This entry collects calculated values of the density and longitudinal speed of sound for 6 crystals that contain oxygen. All calculations were carried out in VASP 6.6.1 at the r2SCAN level.

```
crystal	structure	density (g/cm³)	longitudinal speed of sound (km/s)
Ba2YBiO6	Fm-3m	7.0	5.74
RbBiO3	cubic perovskite	7.3	5.36
CsNbO3	cubic perovskite	6.5	7.30
BaPbO3	Imma	8.2	4.58
Bi2O3	P-3m1	10.1	4.11
SrMg3O4	Pm-3m	3.9	8.13
```

If the entries are arranged by increasing density, they are at the same time arranged by decreasing longitudinal speed of sound, with no crystal out of place. Among the crystals listed, Bi2O3 has the highest density, at 10.1 g/cm³, and SrMg3O4 the lowest, at 3.9 g/cm³. Averaged over the 3 crystals that contain bismuth, the density is 8.1 g/cm³. For the others it is 6.2 g/cm³.